I ran PBEsol calculations in VASP for 9 crystals of space group I4/mcm, and the table gives the resulting maximum zone-centre phonon frequency without LO shift, density, minimum direct gap and minimum optical phonon frequency.

```
crystal	max. phonon at Γ, no LO shift (cm⁻¹)	density (g/cm³)	minimum direct gap (eV)	min. optical phonon at Γ (cm⁻¹)
Cs3MgCl5	383.17	3.3	4.510	30
LaAlO3	756.32	6.6	3.560	-27
CsInS2	324.79	4.4	2.136	47
SrBe2N2	1049.67	3.8	2.021	121
KAlTe2	335.80	4.3	1.711	59
SrSe2	258.66	5.1	1.428	-34
BaBe2N2	1010.70	4.6	1.302	85
TlAgI2	137.44	7.4	1.230	21
SrPbO3	623.11	7.7	0.211	-129
```

The lowest density belonged to Cs3MgCl5 (3.3 g/cm³) and the highest density to SrPbO3 (7.7 g/cm³). Crystals with a higher minimum optical phonon frequency mostly had a lower density. One exception was BaBe2N2: its minimum optical phonon frequency was higher than that of Cs3MgCl5 (85 cm⁻¹ against 30 cm⁻¹), yet its density was higher (4.6 g/cm³ against 3.3 g/cm³).

Any phonon frequency listed as negative was really an imaginary frequency, and that told us the structure was not stable in this form.